The table lists maximum shift of a host atom and maximum gap near the Fermi level for 15 sulfur vacancies. All values were calculated with GFN1-xTB in tblite.

```
crystal     crystal structure                                                                                defect  max. shift of a host atom (Å)  max. gap near the Fermi level (eV)
WSeS                    P-3m1                                                           S vacancy, cell of 23 atoms                            0.1                               0.212
WMoS4                   P-6m2  S vacancy (next to 3 W), +2.25% biaxial strain in the (0001) plane, cell of 23 atoms                            0.1                               0.228
W4Se5S3                    Cm                                             S vacancy (site 3 of 3), cell of 23 atoms                            0.1                               0.234
W3MoS8                   Pmm2                                             S vacancy (site 4 of 4), cell of 23 atoms                            0.1                               0.248
W2SeS3                   Pmm2                                             S vacancy (site 1 of 3), cell of 23 atoms                            0.1                               0.273
W3Se2S4                  P3m1                                             S vacancy (site 1 of 4), cell of 35 atoms                            0.1                               0.281
WMoSe2S2                P-6m2                 S vacancy, −1.5% biaxial strain in the (0001) plane, cell of 23 atoms                            0.1                               0.291
W4SeS7                   P3m1                                             S vacancy (site 5 of 7), cell of 47 atoms                            0.1                               0.292
W3MoSe3S5                  Cm                                             S vacancy (site 5 of 5), cell of 23 atoms                            0.1                               0.342
WMoSeS3                  P3m1                                             S vacancy (site 4 of 6), cell of 35 atoms                            0.2                               0.466
W4TeS7                   P3m1                                             S vacancy (site 7 of 7), cell of 35 atoms                            0.1                               0.480
W2Mo2Se5S3                 Pm                                             S vacancy (site 1 of 3), cell of 23 atoms                            0.2                               0.490
MoS2                 P6_3/mmc                 S vacancy, +1.5% biaxial strain in the (0001) plane, cell of 23 atoms                            0.2                               0.631
W2MoSeS5                    –                                      S vacancy (site 3 of 5), sheet, cell of 26 atoms                            0.2                               1.131
WS2                         –                                                    S vacancy, sheet, cell of 35 atoms                            0.2                               1.432
```

As a tendency, a larger maximum gap near the Fermi level goes with a larger maximum shift of a host atom. One exception involves the S vacancy in W4TeS7 and the S vacancy in WMoSeS3. Of the two, the S vacancy in W4TeS7 has the larger maximum gap near the Fermi level, 0.480 eV to 0.466 eV. Its maximum shift of a host atom, at 0.1 Å, is smaller than the 0.2 Å of the S vacancy in WMoSeS3. Of all entries, the S vacancy in WS2 has the largest maximum gap near the Fermi level (1.432 eV). The S vacancy in WSeS has the smallest (0.212 eV).